Debye temperature, linear thermal expansion coefficient at 300 K and density of crystals that contain nickel

Below are 13 crystals that contain nickel. The Debye temperature, linear thermal expansion coefficient at 300 K and density shown for them are PET-OMAD-S results from UPET.

| crystal | elastic Debye temperature (K) | linear thermal expansion at 300 K (×10⁻⁶/K) | density (g/cm³) |
|---|---|---|---|
| ZrTi3Ni4Sn4 (P-43m) | 388 | 9.30 | 7.54 |
| ZrAlNi2 (Heusler) | 320 | 13.46 | 7.05 |
| Y3ScNi4Bi4 (P-43m) | 289 | 11.55 | 9.00 |
| NiB (Pnma) | 651 | 8.93 | 7.35 |
| Ni3S2 (R32) | 441 | 10.10 | 6.22 |
| LuY3Ni4Sb4 (P-43m) | 322 | 11.41 | 7.90 |
| ZrHf3Ni4Sn4 (P-43m) | 332 | 8.50 | 10.02 |
| Sc2AlNi3 (P-3m1) | 384 | 13.76 | 5.78 |
| Ni3Pb2S2 (R-3m) | 213 | 18.65 | 9.00 |
| ZnNiAu2 (P4/mmm) | 252 | 13.49 | 15.03 |
| HfTiNi2Sn2 (P-4m2) | 351 | 9.67 | 9.12 |
| NiW2B2 (Immm) | 553 | 5.91 | 14.62 |
| HfGaNi2 (Heusler) | 253 | 14.08 | 11.21 |

In the table, NiB has the highest Debye temperature. That value is 651 K. At the other end sits Ni3Pb2S2, with 213 K. Now compare the linear thermal expansion coefficient at 300 K with the Debye temperature. Crystals whose linear thermal expansion coefficient at 300 K is larger mostly have a lower Debye temperature. This is a tendency, not a strict rule. Ni3S2 and ZrHf3Ni4Sn4 break the pattern. The linear thermal expansion coefficient at 300 K of Ni3S2 is larger: 10.10 ×10⁻⁶/K against 8.50 ×10⁻⁶/K. But its Debye temperature is higher: 441 K against 332 K.